For 10 crystals that contain bismuth I ran PBE+D4 calculations in VASP 6.6.1. The table gives the resulting mean nearest-neighbour distance, density and formation energy. The mean atomic mass column comes straight from the formula.

| crystal | mean nearest-neighbour distance (Å) | mean atomic mass (u) | density (g/cm³) | formation energy (eV/atom) |
|---|---|---|---|---|
| BiSb (NiAs type) | 3.1685 | 165.4 | 8.69 | 0.0783 |
| Bi6Te5Se (P3m1) | 3.0812 | 164.2 | 8.30 | −0.2269 |
| Bi2Se3 (R-3m) | 2.9048 | 131.0 | 7.73 | −0.4046 |
| Bi2Sb4Te5Se (P3m1) | 3.0242 | 135.2 | 7.21 | −0.1563 |
| BiSb5Te5Se (P3m1) | 3.0099 | 127.9 | 6.92 | −0.1343 |
| BaLaBi (I4/mmm) | 3.5267 | 161.7 | 6.86 | −0.7299 |
| NaSr3BiO6 (R-3c) | 2.2650 | 53.7 | 5.74 | −2.2174 |
| Na2Sr6BiSbO12 (R-3) | 2.2212 | 49.7 | 5.46 | −2.3331 |
| KLaBi (I4/mmm) | 3.4747 | 129.0 | 5.30 | −0.4614 |
| AlBiS3 (P3m1) | 2.4292 | 66.4 | 4.67 | −0.7332 |

Of all entries, BaLaBi has the largest mean nearest-neighbour distance (3.5267 Å) and Na2Sr6BiSbO12 the smallest (2.2212 Å). A larger mean nearest-neighbour distance tends to go with a higher mean atomic mass, though not in every case. One exception: BaLaBi has a larger mean nearest-neighbour distance than BiSb, 3.5267 Å against 3.1685 Å, but its mean atomic mass is lower, 161.7 u against 165.4 u.